Calculated density and volume per atom of crystals of space group I-4m2

Calculations with PBE in VASP were made for 12 crystals of space group I-4m2, and the density and volume per atom obtained from them are listed below. The column with the mean atomic mass did not come from the calculations but from the formulas.

```
crystal,mean atomic mass (u),density (g/cm³),volume per atom (Å³)
CdHg2Se3,125,6.8,30.5
InSb,118,6.9,28.3
Cd3Hg2Se5,113,6.2,30.3
GaSb,96,6.6,24.2
Si2Sb5Se,93,4.4,35.4
Cd3Hg2S5,90,5.6,26.4
GeSn2P2,74,5.3,23.2
La2O3,65,6.3,17.2
Al2BAs3,48,4.0,20.2
BAs,43,5.1,13.9
B5P,14,2.9,8.2
B,11,2.0,8.9
```

Of all the crystals listed, InSb had the highest density and B the lowest. As a tendency, the mean atomic mass increased along with the density across the table. One exception was La2O3: its density was higher than that of Si2Sb5Se (6.3 g/cm³ against 4.4 g/cm³), yet its mean atomic mass, 65 u, was lower than the 93 u of Si2Sb5Se. Si2Sb5Se was the less dense of the two even though its atoms were heavier. The reason was the room they took up: the volume per atom was 35.4 Å³, against 17.2 Å³ for La2O3, and density is the mean atomic mass divided by the volume per atom. A similar density did not mean a similar mean atomic mass. The crystals Cd3Hg2Se5 and La2O3 had a density of 6.2 g/cm³ and 6.3 g/cm³, but a mean atomic mass of 113 u and 65 u. The mean density was 3.5 g/cm³ for the 4 crystals that contain boron and 6.0 g/cm³ for the others.